### Computed distance to the site's neighbours and substitution energy for a set of bismuth-doped crystals

Listed in this table are 18 bismuth-doped crystals, together with their distance to the site's neighbours and substitution energy. All values were calculated with PBEsol using GPAW 26.7.0.

| crystal | crystal structure | defect | mean distance to neighbours (Å) | substitution energy (eV) |
|---|---|---|---|---|
| PtTeS | P3m1 | Bi-doped, cell of 27 atoms | 2.733 | -0.03 |
| As3P | R-3m | Bi-doped, cell of 32 atoms | 2.752 | 0.36 |
| CdAs2 | I4_122 | Bi-doped, cell of 24 atoms | 2.824 | 0.39 |
| SiGe2Sn | R3m | Bi-doped, cell of 32 atoms | 2.759 | 0.83 |
| CdSnS3 | R32 | Bi-doped, cell of 30 atoms | 2.736 | 0.98 |
| Sn3TeSe2 | P-3m1 | Bi-doped, cell of 24 atoms | 3.083 | 0.99 |
| GeSb2Te3Se | – | Bi-doped, sheet, cell of 28 atoms | 2.806 | 1.01 |
| Si3Ge4Sn | Cm | Bi-doped, cell of 32 atoms | 2.705 | 1.22 |
| MoTeS | – | Bi-doped, sheet, cell of 36 atoms | 2.858 | 1.37 |
| Ge3C | P3m1 | Bi-doped, cell of 32 atoms | 2.719 | 1.59 |
| Al2AsP | R3m | Bi-doped, cell of 52 atoms | 2.639 | 1.60 |
| Si5Ge2C3 | Cm | Bi-doped, cell of 30 atoms | 2.328 | 1.71 |
| Cd4Te3Se | P-43m | Bi-doped, cell of 32 atoms | 2.812 | 2.08 |
| Si2GeC | P3m1 | Bi-doped, cell of 36 atoms | 2.571 | 2.39 |
| WGe2 | I4/mmm | Bi-doped, cell of 27 atoms | 2.811 | 2.55 |
| RuTe2 | Pa-3 | Bi-doped, cell of 24 atoms | 2.968 | 2.73 |
| WSiGe | I4mm | Bi-doped, cell of 27 atoms | 2.776 | 3.06 |
| ZnS | P6_3mc | Bi-doped, cell of 32 atoms | 2.710 | 3.50 |

Comparison of the substitution energy with the distance to the site's neighbours reveals no consistent tendency in either direction. The mean distance to the site's neighbours is 2.539 Å for the 3 crystals that contain carbon, as against 2.798 Å for the rest of the table. All defects considered are neutral. Their energies are given for atoms exchanged with the pure elements.